# Width of the top valence band and band gap of crystals that contain oxygen, a worked exercise

Here 9 crystals that contain oxygen are set out with their width of the top valence band and band gap. None of these figures is measured: each was computed with PBEsol in the unnamed code.

| crystal | top valence band width (eV) | band gap (eV) |
|---|---|---|
| Ta2O5 (Pmmm) | 1.6 | 0.3 |
| MnO2 (Fd-3m) | 1.5 | 0.3 |
| LiCoO2 (P6_3mc) | 0.3 | 1.0 |
| CuScO2 (P6_3/mmc) | 0.6 | 2.3 |
| Ga2O3 (Cc) | 0.4 | 2.4 |
| ZrO2 (fluorite) | 1.7 | 3.3 |
| La2O3 (P-3m1) | 0.4 | 3.8 |
| ZrO2 (Pca2_1) | 0.8 | 3.9 |
| SiO2 (P4_12_12) | 0.6 | 5.6 |

Knowing the width of the top valence band of a crystal in this table tells us little about its band gap.